Computed density of states near the Fermi level and work function for films with (010) faces

The table lists the density of states near the Fermi level and work function of 9 films with (010) faces. All values were calculated with PBEsol in SIESTA. The atomic positions and cells had already been relaxed with PBE.

```
crystal	crystal structure	film	DOS within 0.2 eV of the Fermi level (states/eV per atom)	work function (eV)
Hf2Nb3(010)	Fmmm	9.8 Å	1.48	3.86
TiW(010)	Cmmm	9.1 Å	1.48	4.21
NbV(010)	Cmmm	13.9 Å	1.43	4.10
MnFeCo2(010)	Immm	6.1 Å	1.04	4.58
FeCo(010)	P2_1/m	12.0 Å	0.93	4.68
WMo(010)	Cmmm	11.2 Å	0.76	4.42
Ni2SiGe(010)	P2_1/m	3.4 Å	0.65	4.52
Al6CoNi3Ru2(010)	Cmmm	12.5 Å	0.45	4.80
Ni3Pd2PtSi3(010)	Amm2	21.3 Å	0.28	4.69
```

The density of states near the Fermi level and the work function tend to move in opposite directions. There may be exceptions. The tendency does not hold for MnFeCo2(010) and WMo(010). The density of states near the Fermi level of MnFeCo2(010) is 1.04 states/eV per atom, that of WMo(010) is 0.76 states/eV per atom. The work function of MnFeCo2(010) is 4.58 eV, that of WMo(010) is 4.42 eV, so it is larger for MnFeCo2(010). FeCo(010) and Ni2SiGe(010) are another exception. FeCo(010) has the higher density of states near the Fermi level, with 0.93 states/eV per atom against 0.65 states/eV per atom. Yet its work function of 4.68 eV is larger than that of Ni2SiGe(010), which is 4.52 eV. Take the 3 crystals that contain nickel. Their densities of states near the Fermi level average 0.46 states/eV per atom. The remaining crystals average 1.19 states/eV per atom.